Calculated bulk modulus, Poisson's ratio and density for crystals that contain gallium

The table lists the bulk modulus, Poisson's ratio and density of 8 crystals that contain gallium, calculated with PET-OMat-S in UPET 0.3.1.

| crystal | bulk modulus (GPa) | Poisson's ratio | density (g/cm³) |
|---|---|---|---|
| YMnGa (P4/nmm) | 63.38 | 0.294 | 5.978 |
| NaGaS2 (I4/mcm) | 31.29 | 0.311 | 3.130 |
| Al2Ga3InN6 (Cm) | 165.50 | 0.249 | 5.320 |
| HfNbGa4 (Pmmm) | 102.88 | 0.284 | 8.793 |
| GaCo3N (Pm-3m) | 187.30 | 0.305 | 8.213 |
| Ga3InSb2As2 (Amm2) | 47.54 | 0.254 | 5.240 |
| GaAlSb2 (Pmn2_1) | 45.51 | 0.245 | 4.686 |
| GaInSb2 (P-4m2) | 38.70 | 0.269 | 5.348 |

At 8.793 g/cm³, the density of HfNbGa4 is the highest in the table. That of NaGaS2, at 3.130 g/cm³, is the lowest. Where the bulk modulus is higher, the density is usually higher as well. Al2Ga3InN6 has a higher bulk modulus than YMnGa (165.50 GPa against 63.38 GPa). Its density, at 5.320 g/cm³, is nevertheless lower than the 5.978 g/cm³ of YMnGa.